**Computed values for crystals of 5 elements: Young's modulus and Debye temperature**

For 20 crystals of 5 elements I ran PET-OMat-S calculations in UPET 0.3.1. The table shows the resulting Young's modulus and Debye temperature. The mean atomic mass in the table is taken from the formula and is not a calculation result. I should add that a calculation like this does not show whether all of these crystals can be made, and some exist only on paper.

| crystal | structure | mean atomic mass (u) | Young's modulus (GPa) | elastic Debye temperature (K) |
|---|---|---|---|---|
| Hf2TiNb2C2N3 | Imm2 | 65.67 | 366 | 571.5 |
| BaSrTaAlO6 | F-43m | 52.89 | 244 | 531.8 |
| MnFeCo2Ni2Pt2 | Pmmm | 92.02 | 232 | 392.2 |
| MnAl5Co2PtIr | Pm | 69.50 | 216 | 432.2 |
| AlGa2BP2N2 | Pm | 33.40 | 198 | 614.5 |
| Zr2Hf4TiIrSi8 | Pm | 85.07 | 198 | 391.6 |
| LaYRe4Si2C2 | Amm2 | 105.28 | 184 | 332.5 |
| Li5MoAsPN | Pmmm | 27.84 | 133 | 549.8 |
| Al3GaB2As5P | Cm | 48.16 | 125 | 429.0 |
| Ga3In3SbAs2P3 | Pm | 76.51 | 80 | 284.5 |
| GaInCdSiAs4 | I-4 | 78.09 | 77 | 275.8 |
| Al2GaIn4B3Sb10 | C2 | 91.65 | 69 | 244.1 |
| ZnCdCu4Ge2Se8 | Amm2 | 75.56 | 64 | 248.1 |
| AlGaIn2BSb5 | C2 | 94.60 | 64 | 232.4 |
| Cu2HgGeTe2S2 | Fmm2 | 89.95 | 53 | 208.1 |
| Li4Al2Ga4GeSn | Cm | 46.00 | 49 | 268.9 |
| Mg2BeCd2HgSe6 | Pm | 79.74 | 45 | 206.8 |
| Mg2Cd2TeSeS2 | Amm2 | 68.02 | 42 | 216.0 |
| MgZnCd2Te3Se | Pmm2 | 97.03 | 41 | 184.4 |
| Mg3ZnCd4Te5Se3 | Pm | 91.43 | 38 | 182.9 |

AlGa2BP2N2 has the highest Debye temperature in the table at 614.5 K, and Mg3ZnCd4Te5Se3 has the lowest Debye temperature at 182.9 K. In general, the Debye temperature and the Young's modulus go up together here. Where the Debye temperature is higher, the Young's modulus tends to be higher too. I'd point to Li5MoAsPN and MnFeCo2Ni2Pt2 as one exception. The Debye temperature is 549.8 K for Li5MoAsPN and 392.2 K for MnFeCo2Ni2Pt2, while the Young's modulus is 133 GPa for Li5MoAsPN and 232 GPa for MnFeCo2Ni2Pt2, so the Young's modulus of Li5MoAsPN is lower despite its higher Debye temperature. The mean Debye temperature is 578.6 K among the 3 crystals that contain nitrogen, against 297.7 K among those that don't.